### Maximum shift of a host atom and defect formation energy of point defects in crystals that contain tantalum

VASP 6.6.1 calculations with PBE gave the maximum shift of a host atom and defect formation energy of the 19 point defects in crystals that contain tantalum set out in the table.

```json
[
  {"crystal": "TaSbO5", "crystal structure": "C2/m", "defect": "Ta vacancy, cell of 27 atoms", "max. shift of a host atom (Å)": 0.465, "defect formation energy (eV)": 16.76},
  {"crystal": "ZrTaC2", "crystal structure": "P4/mmm", "defect": "Zr vacancy, cell of 31 atoms", "max. shift of a host atom (Å)": 0.049, "defect formation energy (eV)": 6.53},
  {"crystal": "Li2TaNbO6", "crystal structure": "R3", "defect": "O vacancy (site 1 of 2), cell of 39 atoms", "max. shift of a host atom (Å)": 0.147, "defect formation energy (eV)": 6.16},
  {"crystal": "TaNbP2", "crystal structure": "Imm2", "defect": "Nb-on-P antisite (next to 2 Nb and 4 Ta), cell of 36 atoms", "max. shift of a host atom (Å)": 0.241, "defect formation energy (eV)": 4.98},
  {"crystal": "TaC", "crystal structure": "I4/mmm", "defect": "N interstitial, −2% biaxial strain in the (001) plane, cell of 33 atoms", "max. shift of a host atom (Å)": 0.275, "defect formation energy (eV)": 4.66},
  {"crystal": "K2TaNbO6", "crystal structure": "Fm-3m", "defect": "O interstitial, cell of 31 atoms", "max. shift of a host atom (Å)": 0.304, "defect formation energy (eV)": 4.58},
  {"crystal": "ZrTa2C3", "crystal structure": "Pmmn", "defect": "C interstitial, cell of 25 atoms", "max. shift of a host atom (Å)": 0.356, "defect formation energy (eV)": 4.27},
  {"crystal": "Ta2NbC3", "crystal structure": "Immm", "defect": "Ta vacancy, cell of 29 atoms", "max. shift of a host atom (Å)": 0.116, "defect formation energy (eV)": 3.86},
  {"crystal": "TaCu3Se4", "crystal structure": "P-43m", "defect": "Se vacancy, cell of 31 atoms", "max. shift of a host atom (Å)": 0.282, "defect formation energy (eV)": 3.65},
  {"crystal": "ScTaO4", "crystal structure": "Cmmm", "defect": "Sc-on-Ta antisite, cell of 24 atoms", "max. shift of a host atom (Å)": 0.128, "defect formation energy (eV)": 3.12},
  {"crystal": "TaSnS2", "crystal structure": "P6_3/mmc", "defect": "C interstitial, cell of 33 atoms", "max. shift of a host atom (Å)": 1.252, "defect formation energy (eV)": 3.03},
  {"crystal": "NaLiTaNbO6", "crystal structure": "C2", "defect": "Cu interstitial, cell of 31 atoms", "max. shift of a host atom (Å)": 0.141, "defect formation energy (eV)": 2.70},
  {"crystal": "TaW3Si8", "crystal structure": "Pmmm", "defect": "Si vacancy (next to 5 Si, 2 Ta and 3 W), cell of 23 atoms", "max. shift of a host atom (Å)": 0.102, "defect formation energy (eV)": 2.67},
  {"crystal": "HfTaN2", "crystal structure": "P-6m2", "defect": "Ta vacancy, cell of 35 atoms", "max. shift of a host atom (Å)": 0.130, "defect formation energy (eV)": 2.20},
  {"crystal": "TaAl3", "crystal structure": "I4/mmm", "defect": "Al vacancy (site 1 of 2), cell of 35 atoms", "max. shift of a host atom (Å)": 0.065, "defect formation energy (eV)": 1.47},
  {"crystal": "Ti3TaSi4", "crystal structure": "Pmmm", "defect": "Si-on-Ti antisite (site 2 of 3), cell of 32 atoms", "max. shift of a host atom (Å)": 0.288, "defect formation energy (eV)": 1.36},
  {"crystal": "YScTa2O8", "crystal structure": "P2", "defect": "O interstitial, cell of 25 atoms", "max. shift of a host atom (Å)": 0.500, "defect formation energy (eV)": 1.34},
  {"crystal": "TaAgO3", "crystal structure": "R-3c", "defect": "Ta-on-Ag antisite, cell of 30 atoms", "max. shift of a host atom (Å)": 0.644, "defect formation energy (eV)": 0.45},
  {"crystal": "Ta5AuS", "crystal structure": "F-43m", "defect": "S interstitial, cell of 29 atoms", "max. shift of a host atom (Å)": 0.281, "defect formation energy (eV)": -0.05}
]
```

Of the crystals listed, the C interstitial in TaSnS2 has the largest maximum shift of a host atom, at 1.252 Å, whilst the Zr vacancy in ZrTaC2 has the smallest, at 0.049 Å. Sorting by maximum shift of a host atom does not bring the defect formation energy into any recognisable order here.

Neutral defects throughout. The energies assume atoms are exchanged with the pure elements.